# Mean nearest-neighbour distance, density and net spin moment per atom computed for crystals of three elements

Using the unnamed code at the r2SCAN level, we obtain the mean nearest-neighbour distance, density and net spin moment per atom for 9 crystals of three elements. The table below summarizes them.

```
crystal,structure,mean nearest-neighbour distance (Å),density (g/cm³),net moment per atom (μB)
ThFePb,P-62m,2.9503,11.71,0.46
Ca2Cr2O5,Pbam,2.0055,4.19,0.67
TiMnO3,R3c,1.9088,4.69,1.00
ErNiSb,half-Heusler,2.7173,9.35,1.00
Fe3Ni8Pt,Pmmm,2.4890,10.16,1.32
LiCu2F5,Cmcm,1.8975,3.97,0.25
Mn2PdPt,Pmmm,2.7096,11.52,0.00
VFeO3,R3c,1.9328,5.17,0.60
CrMoC2,P4/mmm,2.1139,7.30,0.50
```

The mean nearest-neighbour distance spans a range from 1.8975 Å for LiCu2F5 to 2.9503 Å for ThFePb. A higher density tends to go with a larger mean nearest-neighbour distance in this table. Compare TiMnO3 with Ca2Cr2O5. The density of TiMnO3 is higher (4.69 g/cm³ against 4.19 g/cm³), while its mean nearest-neighbour distance is smaller (1.9088 Å against 2.0055 Å).